For 9 crystals of space group Immm that contain sulfur we calculated the lattice parameter c and lattice parameter b with PBEsol in SIESTA 5.4.2, and the table collects the results. Unlike the other columns, the mean atomic mass is fixed by the formula alone.

<table>
<tr><th>crystal</th><th>c (Å)</th><th>b (Å)</th><th>mean atomic mass (u)</th></tr>
<tr><td>Na2PtS2</td><td>8.4621</td><td>6.5883</td><td>61</td></tr>
<tr><td>Zn3Se2S</td><td>11.0240</td><td>5.1841</td><td>64</td></tr>
<tr><td>K2PtS2</td><td>9.3456</td><td>6.9444</td><td>67</td></tr>
<tr><td>Ge3Se2S</td><td>11.7539</td><td>5.5472</td><td>68</td></tr>
<tr><td>Rb2PtS2</td><td>9.7363</td><td>7.1562</td><td>86</td></tr>
<tr><td>Cd3Se2S</td><td>11.7738</td><td>5.5499</td><td>88</td></tr>
<tr><td>Sn3Se2S</td><td>12.5638</td><td>5.9359</td><td>91</td></tr>
<tr><td>Cs2PtS2</td><td>10.1957</td><td>7.3109</td><td>105</td></tr>
<tr><td>Pb3Se2S</td><td>12.8667</td><td>6.0747</td><td>135</td></tr>
</table>

The lattice parameter c and the mean atomic mass mostly go up together here. Where the lattice parameter c is larger, the mean atomic mass is usually higher too. Zn3Se2S and Rb2PtS2 go against the trend. Zn3Se2S has the larger lattice parameter c of the two (11.0240 Å versus 9.7363 Å), but its mean atomic mass of 64 u is lower than the 86 u we get for Rb2PtS2. Of all the crystals here, Pb3Se2S has the largest lattice parameter c, at 12.8667 Å, and Na2PtS2 has the smallest, at 8.4621 Å.